## Calculated values: work function and density of states near the Fermi level of films with (10-10) faces

All values in the table were calculated with PBEsol in VASP and give the work function and density of states near the Fermi level of 14 films with (10-10) faces.

```
crystal,crystal structure,film,work function (eV),DOS within 0.2 eV of the Fermi level (states/eV per atom)
Ge3C(10-10),P6_3mc,15.6 Å,4.74,0.19
TiS(10-10),NiAs type,11.1 Å,4.01,0.83
V2C(10-10),CdI2 type,12.4 Å,3.29,0.78
Ta2VN3(10-10),–,"8 Å, V at the surface",3.29,0.61
In5Sn(10-10),R32,6.6 Å,4.01,0.48
Al7Pt6Si2(10-10),–,"11 Å, Si at the surface",4.92,0.32
Hf2CN(10-10),P-3m1,5.5 Å,3.51,0.75
ZrHfN2(10-10),R-3m,4.6 Å,3.88,0.41
W2Mo(10-10),CdI2 type,11.6 Å,4.39,0.67
La(10-10),–,"10 Å, La at the surface",3.11,1.87
Ta6Nb3C2N7(10-10),–,"14 Å, C at the surface",4.66,0.32
Nb2CN(10-10),R-3m,3.6 Å,3.53,0.48
Al3NiCu2(10-10),–,"7 Å, Al at the surface",4.40,0.40
BaCu4As2(10-10),R-3m,6.0 Å,3.35,0.35
```

As a tendency, a smaller work function is found together with a higher density of states near the Fermi level. One exception is W2Mo(10-10), whose density of states near the Fermi level (0.67 states/eV per atom) is higher than that of BaCu4As2(10-10) (0.35 states/eV per atom) while its work function (4.39 eV) is larger than that of BaCu4As2(10-10) (3.35 eV). The density of states near the Fermi level ranges from 0.19 states/eV per atom for Ge3C(10-10) to 1.87 states/eV per atom for La(10-10).